Crystals of space group C222_1, band gap and effective electron mass

Computed with PBE (Quantum ESPRESSO): band gap and effective electron mass for 13 crystals of space group C222_1.

| crystal | band gap (eV) | electron mass (mₑ) |
|---|---|---|
| GaIn2P3 | 0.7 | 0.056 |
| AlGaBSb3 | 0.5 | 0.069 |
| AlGaBAs3 | 1.1 | 0.310 |
| AlGaBP3 | 1.2 | 0.346 |
| AlGaBN3 | 3.0 | 0.380 |
| Li2GaInO4 | 2.3 | 0.383 |
| Li2CdGeO4 | 2.5 | 0.415 |
| Li2AlGaO4 | 3.9 | 0.456 |
| Li2CdSiO4 | 2.9 | 0.486 |
| SiGeO4 | 4.2 | 0.543 |
| SiO2 | 5.6 | 0.554 |
| SiCO4 | 6.4 | 0.569 |
| SnSiO4 | 3.0 | 0.581 |

The effective electron mass ranges from 0.056 mₑ for GaIn2P3 to 0.581 mₑ for SnSiO4. Where the band gap is larger, the effective electron mass is mostly larger as well. One exception is SiGeO4. Its band gap is larger than that of SnSiO4 (4.2 eV vs 3.0 eV), but its effective electron mass is smaller (0.543 mₑ vs 0.581 mₑ). Another exception is AlGaBN3 against Li2CdGeO4. The band gap of AlGaBN3 is larger, 3.0 eV against 2.5 eV, but its effective electron mass of 0.380 mₑ is smaller than the 0.415 mₑ of Li2CdGeO4. For the 8 entries that contain oxygen, the effective electron mass averages 0.498 mₑ. The remaining ones average 0.232 mₑ.

Keep in mind that this type of calculation doesn't establish that every crystal listed can be made. Some are hypothetical.